Runs in VASP 6.6.1 with LAK gave the effective hole mass and band gap of the 6 crystals of four elements listed in the table. Structures used here came from an earlier relaxation with LDA. The mean atomic mass in the table was not calculated in these runs. It follows from the formula.

\begin{tabular}{lrrrr}
\hline
crystal & structure & hole mass (mₑ) & band gap (eV) & mean atomic mass (u) \\
\hline
ScTaSi2O8 & I-4m2 & 2.46 & 4.5 & 34 \\
Ba2ZrTiO6 & P4/mmm & 1.28 & 3.0 & 51 \\
Ca2TiSnO6 & P4/mmm & 1.16 & 2.5 & 34 \\
TaSn2BiO6 & I4/m & 0.48 & 1.6 & 72 \\
TaPb2BiO6 & I4/m & 0.46 & 1.7 & 90 \\
Sc8AlInN10 & P2/m & 0.46 & 0.9 & 32 \\
\hline
\end{tabular}

The band gap ranged from 0.9 eV for Sc8AlInN10 up to 4.5 eV for ScTaSi2O8. Crystals with a larger band gap mostly had a larger effective hole mass as well. One case ran the other way: TaPb2BiO6, with the larger band gap (1.7 eV against 1.6 eV for TaSn2BiO6), had an effective hole mass of 0.46 mₑ, smaller than the 0.48 mₑ of TaSn2BiO6.